Below are the net spin moment per atom, mean nearest-neighbour distance and degree of spin polarisation near the Fermi level of 7 crystals that contain platinum. Every value was computed with PBE using SIESTA.

```json
[
  {"crystal": "FeNiPtIr (P2/m)", "net moment per atom (μB)": 1.099, "mean nearest-neighbour distance (Å)": 2.639, "degree of spin polarisation (%)": 36},
  {"crystal": "FePd2Pt (Pmmm)", "net moment per atom (μB)": 1.017, "mean nearest-neighbour distance (Å)": 2.709, "degree of spin polarisation (%)": 41},
  {"crystal": "Fe4NiPd2Pt (C2/m)", "net moment per atom (μB)": 1.675, "mean nearest-neighbour distance (Å)": 2.623, "degree of spin polarisation (%)": 57},
  {"crystal": "Fe2NiPt (P2/m)", "net moment per atom (μB)": 1.645, "mean nearest-neighbour distance (Å)": 2.603, "degree of spin polarisation (%)": 63},
  {"crystal": "Co2NiPdPt2 (C2/m)", "net moment per atom (μB)": 0.955, "mean nearest-neighbour distance (Å)": 2.637, "degree of spin polarisation (%)": 63},
  {"crystal": "Fe4Co2NiPt (C2/m)", "net moment per atom (μB)": 1.874, "mean nearest-neighbour distance (Å)": 2.537, "degree of spin polarisation (%)": 64},
  {"crystal": "CoPt (CsCl type)", "net moment per atom (μB)": 1.173, "mean nearest-neighbour distance (Å)": 2.611, "degree of spin polarisation (%)": 88}
]
```

A larger mean nearest-neighbour distance tends to go with a smaller net spin moment per atom, although not in every case. One exception is FeNiPtIr against Co2NiPdPt2: FeNiPtIr has the larger mean nearest-neighbour distance (2.639 Å against 2.637 Å), yet its net spin moment per atom is larger, at 1.099 μB compared with 0.955 μB. FePd2Pt has the largest mean nearest-neighbour distance in the table, at 2.709 Å, while Fe4Co2NiPt has the smallest mean nearest-neighbour distance, at 2.537 Å.